**Density, effective hole mass, band gap and effective electron mass in a set of crystals of space group R3m that contain selenium**

This brief collects calculated values of density, effective hole mass, band gap and effective electron mass for 14 crystals of space group R3m that contain selenium. All calculations were done with PBE in VASP 6.6.1.

| crystal | density (g/cm³) | hole mass (mₑ) | band gap (eV) | electron mass (mₑ) |
|---|---|---|---|---|
| TaAu3Se3S | 7.62 | 0.5 | 0.37 | 0.19 |
| Zn3Cd4Te6Se | 5.46 | 0.2 | 0.46 | 0.06 |
| Ge4TeSe3 | 5.43 | 0.3 | 0.32 | 0.32 |
| Be3Cd4Te6Se | 5.35 | 0.3 | 0.75 | 0.13 |
| Cd5SeS4 | 4.76 | 0.3 | 0.68 | 0.10 |
| MgZn4Se5 | 4.66 | 0.3 | 1.28 | 0.11 |
| Zn4SnTeSe4 | 4.46 | 0.3 | 0.66 | 0.14 |
| Zn4SeS3 | 4.31 | 0.4 | 1.44 | 0.15 |
| Zn5SeS4 | 4.25 | 0.4 | 1.46 | 0.15 |
| Mg3Zn4Se5S2 | 3.94 | 0.4 | 1.45 | 0.15 |
| KCrSeS | 3.77 | 2.2 | 1.04 | 0.47 |
| Mg7Te5Se2 | 3.56 | 0.5 | 1.81 | 0.21 |
| Mg5TeSe2S2 | 2.94 | 0.5 | 1.34 | 0.22 |
| Mg5Se2S3 | 2.54 | 0.8 | 2.68 | 0.23 |

Of all entries, Zn3Cd4Te6Se shows the smallest effective electron mass, 0.06 mₑ, while KCrSeS shows the largest, 0.47 mₑ. As a rule, the effective hole mass is larger where the effective electron mass is larger, though the trend is not strict.

The trend does not hold for Ge4TeSe3 and TaAu3Se3S. Although Ge4TeSe3 has a larger effective electron mass (0.32 mₑ versus 0.19 mₑ), its effective hole mass is smaller, at 0.3 mₑ compared with 0.5 mₑ. Of the crystals listed, 3 contain cadmium. Their mean effective electron mass is 0.10 mₑ, compared with 0.21 mₑ for the others.